## Calculated density of states near the Fermi level and work function of films that contain tantalum

For 9 films that contain tantalum, the table gives the density of states near the Fermi level and work function as calculated with WC in SIESTA 5.4.2. The structures entering these calculations are those obtained earlier by relaxation with PBEsol.

| crystal | crystal structure | film | DOS within 0.2 eV of the Fermi level (states/eV per atom) | work function (eV) |
|---|---|---|---|---|
| TaVH(010) | Cm | 6.4 Å | 0.909 | 3.3 |
| TiTaC2(11-20) | R-3m | 7.7 Å | 0.341 | 3.8 |
| TaN(11-20) | WC type | 4.4 Å | 0.975 | 3.8 |
| TaNbC2(11-20) | R-3m | 9.4 Å | 0.377 | 3.8 |
| TaNbN2(100) | Imm2 | 7.3 Å | 0.525 | 3.9 |
| ScTaGe4(110) | F222 | 8.8 Å | 0.552 | 4.0 |
| HfTa2Si6(001) | C222 | 6.6 Å | 0.926 | 4.0 |
| TaWGe4(100) | Cmmm | 9.4 Å | 0.620 | 4.2 |
| Ta3CN2(010) | Amm2 | 18.3 Å | 0.346 | 4.3 |

Knowing the work function of a crystal here says little about its density of states near the Fermi level. The work function ranges from 3.3 eV for TaVH(010) to 4.3 eV for Ta3CN2(010).